The table that follows gathers 10 crystals that contain silicon together with their density, formation energy and volume per atom. The values are not measured but calculated, with PBEsol as implemented in VASP 6.6.1.

```
crystal       structure  density (g/cm³)  formation energy (eV/atom)  volume per atom (Å³)
SiGeO4          P-42_1m            5.233                       -2.27                 8.710
ZrSiGe2O8          Pmmm            5.376                       -2.30                10.104
WSi2GeO8             P3            3.382                       -2.03                18.028
ZrVCo4Si4          C2/m            6.454                       -0.64                12.613
CaSi2              Pnma            2.473                       -0.33                21.542
ZrTi6TaSi8         Pmm2            5.524                       -0.57                14.730
LaNiPtSi2          I4mm            8.746                       -0.92                17.044
Mg4Si2GeSnN8         P1            4.052                       -0.93                11.700
ZrSiO4           P2_1/c            5.051                       -3.03                10.043
MgIn2Si2           P4mm            4.142                        0.35                24.863
```

A higher formation energy goes, in most cases, with a larger volume per atom. I note an exception in ZrVCo4Si4 and WSi2GeO8. Although ZrVCo4Si4 has a higher formation energy (-0.64 eV/atom) than WSi2GeO8 (-2.03 eV/atom), its volume per atom of 12.613 Å³ is smaller than the 18.028 Å³ found for WSi2GeO8. The largest volume per atom in the table belongs to MgIn2Si2 and the smallest to SiGeO4. Averaged over the 4 crystals that contain oxygen, the volume per atom is 11.721 Å³. For the remaining crystals the mean is 17.082 Å³.

These results do not tell us which of the crystals can be made in practice. Several of them exist only as calculated structures.